### Crystals of space group C222, with calculated formation energy, bulk modulus and density

Listed below are 14 crystals of space group C222 with their formation energy, bulk modulus and density, as calculated with PBEsol in the unnamed code.

| crystal | formation energy (eV/atom) | bulk modulus (GPa) | density (g/cm³) |
|---|---|---|---|
| Zr2HfTiO8 | -3.38 | 187.4 | 5.55 |
| Ti2TaSi6 | -0.65 | 169.2 | 5.88 |
| WMo2Si6 | -0.51 | 226.0 | 7.58 |
| Al5InP6 | -0.51 | 83.4 | 2.85 |
| W2MoSi6 | -0.45 | 230.2 | 8.78 |
| ZrTaW2Si8 | -0.45 | 183.3 | 8.37 |
| AlGaInP3 | -0.38 | 78.9 | 3.85 |
| AuPdSn8 | -0.22 | 65.3 | 8.61 |
| In6SbAsP4 | -0.16 | 59.2 | 5.13 |
| Mn2TeSe | -0.12 | 46.0 | 5.13 |
| NiCuSn8 | -0.10 | 65.2 | 7.83 |
| Ga2InSb3 | -0.09 | 47.9 | 5.62 |
| V2Zn3Al3 | -0.08 | 119.8 | 5.60 |
| ZnCd3As8 | -0.04 | 47.2 | 5.88 |

The highest bulk modulus was calculated for W2MoSi6, at 230.2 GPa, and the lowest bulk modulus for Mn2TeSe, at 46.0 GPa. Crystals with a higher formation energy tended to have a lower bulk modulus. Compared with In6SbAsP4, V2Zn3Al3 had a higher formation energy, -0.08 eV/atom against -0.16 eV/atom, but a higher bulk modulus, 119.8 GPa against 59.2 GPa, contrary to the tendency. The tendency did not hold for W2MoSi6 and Ti2TaSi6 either. Of the two, W2MoSi6 had the higher formation energy (-0.45 eV/atom, against -0.65 eV/atom for Ti2TaSi6), and yet the bulk modulus of W2MoSi6, 230.2 GPa, was higher than the 169.2 GPa of Ti2TaSi6. Taken separately, the 3 crystals that contain tungsten averaged 213.2 GPa in bulk modulus, while the others averaged 88.1 GPa.